## Crystals that contain oxygen compared by band gaps

We calculated the band gaps of 10 crystals that contain oxygen with GLLB-SC, using GPAW, and collected the results in the table below. The geometries come from an earlier relaxation with PBE. The mean atomic mass is not a calculated result. It follows directly from the formula.

```json
[
  {"crystal": "ScGaO3 (R3c)", "mean atomic mass (u)": 32.54, "band gap (eV)": 6.04},
  {"crystal": "MgZn3O4 (I-42m)", "mean atomic mass (u)": 35.56, "band gap (eV)": 3.19},
  {"crystal": "SrTiO3 (P4mm)", "mean atomic mass (u)": 36.70, "band gap (eV)": 3.88},
  {"crystal": "Ga2O3 (R-3)", "mean atomic mass (u)": 37.49, "band gap (eV)": 4.52},
  {"crystal": "ScInO3 (P6_3/mmc)", "mean atomic mass (u)": 41.55, "band gap (eV)": 4.43},
  {"crystal": "SrZrO3 (R3m)", "mean atomic mass (u)": 45.37, "band gap (eV)": 6.54},
  {"crystal": "BiVO4 (I4_1/amd)", "mean atomic mass (u)": 53.99, "band gap (eV)": 3.88},
  {"crystal": "SnSO (P2_13)", "mean atomic mass (u)": 55.59, "band gap (eV)": 0.79},
  {"crystal": "WO3 (P4/nmm)", "mean atomic mass (u)": 57.96, "band gap (eV)": 2.08},
  {"crystal": "Ta2O5 (Pmmn)", "mean atomic mass (u)": 63.13, "band gap (eV)": 4.56}
]
```

- The band gap and the mean atomic mass appear unrelated in this table, at least in any clear way.
- For Ga2O3 the band gap is 4.52 eV and for Ta2O5 it is 4.56 eV, which is nearly the same. The mean atomic masses differ clearly, though, at 37.49 u and 63.13 u.
- For the band gap, the range runs from 0.79 eV for SnSO up to 6.54 eV for SrZrO3.